Listed below are 9 oxygen vacancies with their outward shift of the neighbours, gap between filled and empty levels and maximum shift of a host atom. The values were calculated in the unnamed code at the r2SCAN level.

\begin{tabular}{lrrrrr}
\hline
crystal & crystal structure & defect & mean outward shift of neighbours (Å) & gap between filled and empty levels (eV) & max. shift of a host atom (Å) \\
\hline
Mn2O3 & Ia-3 & O vacancy, cell of 39 atoms & -0.035 & 0.03 & 0.2 \\
ZrTi3O8 & Pm & O vacancy (site 2 of 8), cell of 23 atoms & -0.124 & 0.52 & 0.5 \\
YScSiO5 & C2 & O vacancy (site 2 of 10), cell of 31 atoms & 0.025 & 1.44 & 0.1 \\
GeSnO4 & P2/c & O vacancy (next to 2 Ge and 1 Sn), cell of 23 atoms & -0.071 & 1.98 & 0.5 \\
Mg5Cd2O7 & C2/m & O vacancy (site 4 of 4), cell of 41 atoms & -0.076 & 2.53 & 0.7 \\
Si3GeO8 & Cmmm & O vacancy (site 2 of 3), cell of 23 atoms & -0.061 & 3.65 & 0.4 \\
TiSi2O6 & C222 & O vacancy (next to 2 Si), cell of 35 atoms & -0.305 & 3.98 & 0.4 \\
Si2GeSnO8 & P1 & O vacancy (site 2 of 8), cell of 23 atoms & -0.135 & 4.18 & 0.4 \\
SiO2 & C2 & O vacancy (site 2 of 5), cell of 35 atoms & -0.203 & 5.36 & 0.2 \\
\hline
\end{tabular}

In most cases, a larger gap between filled and empty levels went with a smaller outward shift of the neighbours. The tendency did not hold for the O vacancy in Si3GeO8 and the O vacancy in ZrTi3O8. The O vacancy in Si3GeO8 had a gap between filled and empty levels of 3.65 eV and an outward shift of the neighbours of -0.061 Å, while the O vacancy in ZrTi3O8 had 0.52 eV and -0.124 Å, so the larger gap between filled and empty levels came with the larger outward shift of the neighbours. Splitting the table into the 5 crystals that contain silicon and the rest gave mean gaps between filled and empty levels of 3.72 eV and 1.26 eV. The largest gap between filled and empty levels in the table, 5.36 eV, was found for the O vacancy in SiO2. The smallest, 0.03 eV, was found for the O vacancy in Mn2O3.